# Crystals of the CdI2 type that contain platinum: density, lattice parameter c and Fermi velocity

8 crystals of the CdI2 type that contain platinum with their density, lattice parameter c and Fermi velocity, calculated with PBE in VASP.

| crystal | density (g/cm³) | c (Å) | mean Fermi velocity (×10⁵ m/s) |
|---|---|---|---|
| PtAs2 | 10.049 | 4.9720 | 10.123 |
| PtBi2 | 12.107 | 5.5868 | 8.241 |
| Fe2Pt | 12.488 | 6.1823 | 3.092 |
| Pd2Pt | 14.705 | 6.8469 | 2.931 |
| Pt2O | 16.474 | 3.9154 | 2.968 |
| PdPt2 | 17.771 | 6.8784 | 3.355 |
| Pt2Rh | 18.062 | 6.7850 | 3.505 |
| AuPt2 | 19.922 | 7.0643 | 3.966 |

Density ranges from 10.049 g/cm³ for PtAs2 to 19.922 g/cm³ for AuPt2. Where lattice parameter c is larger, density is mostly higher as well. PtBi2 and Pt2O go against this. PtBi2 has the larger lattice parameter c (5.5868 Å against 3.9154 Å) but a lower density (12.107 g/cm³ against 16.474 g/cm³). As PBE typically gives slightly larger volumes than measured, the densities are slightly low.